## Table: band gaps of crystals that contain oxygen

This table covers 10 crystals that contain oxygen. It shows band gaps. These were computed with r2SCAN0, using VASP 6.6.1. These calculations start from structures relaxed with r2SCAN. Unlike the other columns, the mean atomic mass is not computed. The formula gives it.

```
crystal    structure  band gap (eV)  mean atomic mass (u)
MgHg2O3         P3m1           0.96                  78.9
Ba2HfTiO6     P4/mmm           4.91                  59.7
ZrHf2GeO8       Pmm2           6.59                  54.1
Sc2Hf2O7       Fd-3m           4.93                  50.8
LaAlO3          R-3c           6.43                  42.8
VInO4           P2/c           4.03                  38.3
MgZn2O3         P3m1           4.00                  33.8
MgMn2O4       I4_1/a           3.64                  28.3
SiGeO4        I4_1md           6.56                  27.5
NaV2O5          Pmmn           2.04                  25.6
```

The largest band gap in the table belongs to ZrHf2GeO8. The smallest belongs to MgHg2O3. There is no clear link between mean atomic mass and band gap in these data. Group the crystals. 3 of them contain magnesium, with a mean band gap of 2.87 eV. The others give a mean of 5.07 eV.